Maximum atomic spin moment and density of states near the Fermi level of films with (110) faces

Each row is one of 12 films with (110) faces, with its calculated maximum atomic spin moment and density of states near the Fermi level. The method was PBE, and the program was FLEUR MaX-R8.1.

```json
[
  {"crystal": "FeCo(110)", "crystal structure": "–", "film": "10 Å, Fe at the surface", "max. spin moment of an atom (μB)": 2.887, "DOS within 0.2 eV of the Fermi level (states/eV per atom)": 0.7},
  {"crystal": "Al3Ni5W2(110)", "crystal structure": "–", "film": "10 Å, W at the surface", "max. spin moment of an atom (μB)": 0.267, "DOS within 0.2 eV of the Fermi level (states/eV per atom)": 0.9},
  {"crystal": "TiTa(110)", "crystal structure": "–", "film": "9 Å, Ti at the surface", "max. spin moment of an atom (μB)": 0.561, "DOS within 0.2 eV of the Fermi level (states/eV per atom)": 1.7},
  {"crystal": "AlFe2Sn(110)", "crystal structure": "–", "film": "8 Å, Sn at the surface", "max. spin moment of an atom (μB)": 2.269, "DOS within 0.2 eV of the Fermi level (states/eV per atom)": 1.0},
  {"crystal": "MnZnNi2(110)", "crystal structure": "–", "film": "8 Å, Mn at the surface", "max. spin moment of an atom (μB)": 3.821, "DOS within 0.2 eV of the Fermi level (states/eV per atom)": 0.6},
  {"crystal": "CoPt(110)", "crystal structure": "P4/mmm", "film": "9.5 Å", "max. spin moment of an atom (μB)": 2.086, "DOS within 0.2 eV of the Fermi level (states/eV per atom)": 1.4},
  {"crystal": "AlFe(110)", "crystal structure": "–", "film": "8 Å, Al at the surface", "max. spin moment of an atom (μB)": 2.082, "DOS within 0.2 eV of the Fermi level (states/eV per atom)": 0.9},
  {"crystal": "TiMnCo2(110)", "crystal structure": "Heusler", "film": "6.2 Å", "max. spin moment of an atom (μB)": 3.382, "DOS within 0.2 eV of the Fermi level (states/eV per atom)": 0.9},
  {"crystal": "Ti2Fe3Co5(110)", "crystal structure": "–", "film": "10 Å, Ti at the surface", "max. spin moment of an atom (μB)": 2.842, "DOS within 0.2 eV of the Fermi level (states/eV per atom)": 0.8},
  {"crystal": "ZnFeNi2(110)", "crystal structure": "–", "film": "8 Å, Fe at the surface", "max. spin moment of an atom (μB)": 3.080, "DOS within 0.2 eV of the Fermi level (states/eV per atom)": 0.7},
  {"crystal": "Fe3Ni5Cu2(110)", "crystal structure": "–", "film": "9 Å, Cu at the surface", "max. spin moment of an atom (μB)": 2.797, "DOS within 0.2 eV of the Fermi level (states/eV per atom)": 0.8},
  {"crystal": "Mn2NiAu(110)", "crystal structure": "P4/mmm", "film": "6.3 Å", "max. spin moment of an atom (μB)": 3.827, "DOS within 0.2 eV of the Fermi level (states/eV per atom)": 0.6}
]
```

Crystals with a larger maximum atomic spin moment tend to have a lower density of states near the Fermi level. One exception is CoPt(110). Its maximum atomic spin moment is larger than that of Al3Ni5W2(110), 2.086 μB against 0.267 μB. Yet its density of states near the Fermi level is higher, 1.4 states/eV per atom against 0.9 states/eV per atom. Here too the tendency fails. The maximum atomic spin moment of TiMnCo2(110) (3.382 μB) is larger than that of Ti2Fe3Co5(110) (2.842 μB), but the density of states near the Fermi level of TiMnCo2(110) (0.9 states/eV per atom) is higher than that of Ti2Fe3Co5(110) (0.8 states/eV per atom). At the top for maximum atomic spin moment stands Mn2NiAu(110), with 3.827 μB. At the bottom stands Al3Ni5W2(110), with 0.267 μB. The 3 crystals that contain manganese have a mean maximum atomic spin moment of 3.677 μB. The others average 2.097 μB. CoPt(110) and AlFe(110) match in maximum atomic spin moment (2.086 μB, 2.082 μB) but not in density of states near the Fermi level (1.4 states/eV per atom, 0.9 states/eV per atom).